Formation energy, mean nearest-neighbour distance and lattice parameter c of crystals of space group P6_3 that contain sulfur

Listed here are 8 crystals of space group P6_3 that contain sulfur with their formation energy, mean nearest-neighbour distance and lattice parameter c, calculated at the MACE-MPA-0 level using MACE.

```
crystal    formation energy (eV/atom)  mean nearest-neighbour distance (Å)  c (Å)
La3AgSiS7                     -1.6234                                2.445   5.84
La3AgGeS7                     -1.5337                                2.487   5.91
La3AgSnS7                     -1.5171                                2.567   6.08
LiAgSO4                       -1.4948                                1.718   8.41
NaLiSO4                       -1.9852                                1.693   8.45
KLiSO4                        -2.0631                                1.762   8.82
RbLiSO4                       -2.0604                                1.780   8.98
CsLiSO4                       -2.0548                                1.804   9.08
```

At -1.4948 eV/atom, the formation energy of LiAgSO4 is the highest in the set. The lowest formation energy belongs to KLiSO4, with -2.0631 eV/atom. Where one crystal has a larger lattice parameter c than another, its formation energy is in most cases lower.

The tendency does not hold for LiAgSO4 and La3AgSiS7. The lattice parameter c is 8.41 Å for LiAgSO4 and 5.84 Å for La3AgSiS7, so it is larger for LiAgSO4, whereas the formation energy of LiAgSO4 (-1.4948 eV/atom) is higher than that of La3AgSiS7 (-1.6234 eV/atom). LiAgSO4 and NaLiSO4 have nearly the same lattice parameter c (8.41 Å and 8.45 Å), yet their formation energies differ clearly: -1.4948 eV/atom against -1.9852 eV/atom.